**Table of substitution energy and maximum gap near the Fermi level for point defects in crystals that contain zinc**

For 17 point defects in crystals that contain zinc, the substitution energy and maximum gap near the Fermi level were computed with PBEsol using Quantum ESPRESSO, and the results are collected in the following table.

| crystal | crystal structure | defect | substitution energy (eV) | max. gap near the Fermi level (eV) |
|---|---|---|---|---|
| ZnO | zinc blende | Ge-doped, cell of 32 atoms | 1.285 | 0.350 |
| ZnCd6Se3S4 | R3m | As-doped, cell of 42 atoms | 2.274 | 0.420 |
| Zn2GaCuSe4 | I-42m | Mg-doped, cell of 32 atoms | -0.568 | 0.488 |
| Zn4CdSe4S | R3m | Sb-doped, cell of 30 atoms | 2.457 | 0.766 |
| K4ZnAsP | R3m | Li-doped, cell of 28 atoms | 1.000 | 0.772 |
| MgZn3O4 | P3m1 | F-doped, cell of 32 atoms | 0.311 | 1.052 |
| Mg2ZnCdO4 | Amm2 | In-doped, cell of 32 atoms | 0.342 | 1.175 |
| Zn6Se5S | Cm | N-doped, cell of 24 atoms | 2.519 | 1.250 |
| Mg2Zn4Se3S3 | P3m1 | Al-doped, cell of 36 atoms | 0.833 | 1.364 |
| MgZnTe2 | P3m1 | N-doped, cell of 36 atoms | 1.347 | 1.392 |
| MgZn2O3 | Cm | Al-doped, cell of 36 atoms | -2.658 | 1.535 |
| Mg2Zn3O5 | R3m | Li-doped, cell of 30 atoms | 0.739 | 1.660 |
| HfZn2GeO6 | R3 | V-doped, cell of 40 atoms | -1.484 | 2.000 |
| Zn2Al3InO8 | Cm | Ga-doped, cell of 28 atoms | 2.897 | 2.009 |
| Mg4ZnCdO6 | P-3m1 | Li-doped, cell of 48 atoms | 0.440 | 2.273 |
| Mg4ZnO5 | Immm | Cd-doped, cell of 50 atoms | 1.350 | 2.992 |
| Li2ZnCdF6 | R3 | Pb-doped, cell of 40 atoms | 4.559 | 3.361 |

The maximum gaps near the Fermi level range from 0.350 eV for Ge-doped ZnO to 3.361 eV for Pb-doped Li2ZnCdF6. For the crystals listed here, the maximum gap near the Fermi level and the substitution energy appear to be unrelated. A comparison of V-doped HfZn2GeO6 and Ga-doped Zn2Al3InO8 shows that a similar maximum gap near the Fermi level (2.000 eV, 2.009 eV) does not imply a similar substitution energy (-1.484 eV, 2.897 eV).